The table below gives the ionisation energy, electron affinity and minimum direct gap for 8 films with (100) faces. All values were obtained from HSE06 calculations carried out in VASP 6.6.1. The structures entering the calculations were taken from an earlier relaxation with PBE.

| crystal | crystal structure | film | ionisation energy (eV) | electron affinity (eV) | minimum direct gap (eV) |
|---|---|---|---|---|---|
| Si3S2O4(100) | – | 8 Å, S at the surface | 7.463 | 1.6 | 6.0 |
| Ga3Sb2As(100) | Imm2 | 8.6 Å | 5.068 | 3.7 | 1.6 |
| ZrO2(100) | P4_2/nmc | 12.7 Å | 6.568 | 1.7 | 4.9 |
| GeO2(100) | rutile | 11.2 Å | 9.742 | 6.2 | 3.5 |
| Bi2SeO2(100) | I4/mmm | 3.9 Å | 5.532 | 3.3 | 2.3 |
| SnO2(100) | rutile | 12.1 Å | 9.154 | 6.4 | 2.9 |
| Mg6SiGeSn(100) | Imm2 | 4.6 Å | 3.994 | 3.1 | 0.9 |
| YScN2(100) | – | 8 Å, Y at the surface | 3.191 | 2.4 | 0.8 |

The ionisation energy and the minimum direct gap are positively correlated: where the ionisation energy is higher, the minimum direct gap is usually larger too. For GeO2(100) and Si3S2O4(100) the trend is reversed: GeO2(100) has the higher ionisation energy of the two (9.742 eV against 7.463 eV), while its minimum direct gap is smaller (3.5 eV against 6.0 eV). The mean ionisation energy is 7.692 eV among the 5 crystals that contain oxygen and 4.084 eV among the remaining ones.